# The distance to the site's neighbours and change in volume per atom of point defects in crystals that contain germanium

Here we collect calculated values of the distance to the site's neighbours and change in volume per atom for 10 point defects in crystals that contain germanium. Every value comes from r2SCAN calculations run in the unnamed plane-wave code.

| crystal | crystal structure | defect | mean distance to neighbours (Å) | change in volume (%) |
|---|---|---|---|---|
| GeSn4Te5 | I4 | Au-doped, cell of 40 atoms | 2.9795 | -1.6 |
| ThGeTe | I4/mmm | Cl-doped, cell of 30 atoms | 3.5103 | -0.8 |
| Si3Ge3Sn2 | P3m1 | 12.5% In | 2.5544 | -0.4 |
| SiGe6 | R-3m | P-doped, cell of 42 atoms | 2.3941 | 0.1 |
| BaAg2Ge2 | I4/mmm | 25% Ga | 2.6839 | 0.3 |
| ZnGeP2 | I-42d | Ag-doped, cell of 40 atoms | 2.4312 | 0.6 |
| CdAg2GeTe4 | I-42m | Sn-doped, cell of 32 atoms | 2.7807 | 1.3 |
| GeO2 | rutile | 12.5% Se | 1.9966 | 3.3 |
| Ge3C | C2/m | 8.33% Sb | 2.2081 | 4.4 |
| Ga4GeO8 | C2/m | 12.5% S | 2.2916 | 9.1 |

For the change in volume per atom, the extremes are Ga4GeO8 with 12.5% S (9.1 %) and Au-doped GeSn4Te5 (-1.6 %), the former being the largest and the latter the smallest. The change in volume per atom and the distance to the site's neighbours tend to move in opposite directions: a larger change in volume per atom mostly goes with a smaller distance to the site's neighbours. One case running against this is Sn-doped CdAg2GeTe4, whose change in volume per atom (1.3 %) exceeds that of P-doped SiGe6 (0.1 %) while its distance to the site's neighbours (2.7807 Å) is larger than that of P-doped SiGe6 (2.3941 Å). The 3 crystals that contain tellurium have a mean change in volume per atom of -0.4 %, the others a mean of 2.5 %.